I run HSE06@PBE calculations in GPAW for 14 crystals that contain silicon, and the table shows the resulting band gaps. These values use structures that I first relax with r2SCAN. The mean atomic mass is not a calculated result. It follows from the formula alone.

| crystal | structure | mean atomic mass (u) | band gap (eV) |
|---|---|---|---|
| K6Au2Si3Ge5 | Pm | 67.25 | 1.052 |
| K3SiBr7 | P4/mbm | 64.06 | 2.965 |
| Si2Sn | I-4m2 | 58.29 | 0.772 |
| Si3Ge5 | P3m1 | 55.93 | 0.708 |
| SiGe | P-6m2 | 50.36 | 0.875 |
| SiSn2PbO8 | P2 | 50.06 | 2.543 |
| Si2PbN4 | P2_1/m | 45.63 | 2.199 |
| HfSi2SnO8 | I-4 | 40.11 | 4.890 |
| SiGe5N8 | I-4 | 35.95 | 3.773 |
| SnSiO4 | Pmma | 35.13 | 4.244 |
| SnSiO4 | C222_1 | 35.13 | 4.933 |
| SiGe2SnO8 | C2/c | 35.00 | 3.776 |
| SiGeO4 | P321 | 27.45 | 5.864 |
| Na2Si2O5 | Ccc2 | 20.24 | 6.279 |

The band gap ranges from 0.708 eV for Si3Ge5 up to 6.279 eV for Na2Si2O5. The mean atomic mass and the band gap mostly run against each other. A higher mean atomic mass usually comes with a smaller band gap. K6Au2Si3Ge5 and Si3Ge5 go against this: K6Au2Si3Ge5 has the higher mean atomic mass (67.25 u against 55.93 u), yet its band gap is larger, 1.052 eV against 0.708 eV. Of the crystals in the table, 7 contain oxygen. Their mean band gap is 4.647 eV, against 1.763 eV for the others.